The following table covers 16 crystals that contain aluminium. The elastic constant C12 and minimum optical phonon frequency given there were calculated in LAMMPS with EAM.

| crystal | C12 (GPa) | min. optical phonon at Γ (cm⁻¹) |
|---|---|---|
| AlCu2Pt (R-3m) | 105.6 | 67.0 |
| AlNiCuAu (F-43m) | 95.4 | 123.8 |
| AlCu7Ag8 (P3m1) | 100.7 | 15.5 |
| AlCo2Ag (P-6m2) | 108.2 | 79.3 |
| AlAg8 (I4/mmm) | 60.1 | 89.5 |
| Al4NiCu2 (R3m) | 65.5 | 52.4 |
| Al2Cu2Ag (R3m) | 90.6 | 53.0 |
| Al3CuAg (P3m1) | 94.1 | 83.8 |
| AlCo2Cu (P3m1) | 74.6 | 78.4 |
| Al4Cu (R-3m) | 72.1 | 72.3 |
| Al2CoAg (R3m) | 91.5 | 79.8 |
| Al4Pt (I4/mmm) | 75.9 | 83.6 |
| Al2Cu3Pt3 (R-3m) | 122.3 | 36.4 |
| AlCuPt2 (I-4m2) | 179.8 | 117.3 |
| AlNi2Cu4Pt (R-3m) | 85.0 | 83.8 |
| Al4CuPt3 (R3) | 146.2 | 50.1 |

At 179.8 GPa, the elastic constant C12 of AlCuPt2 is the highest in the table. That of AlAg8, at 60.1 GPa, is the lowest. There is no evident connection between the minimum optical phonon frequency and the elastic constant C12 among these crystals. The 6 crystals that contain platinum have a mean elastic constant C12 of 119.1 GPa, the others one of 85.3 GPa.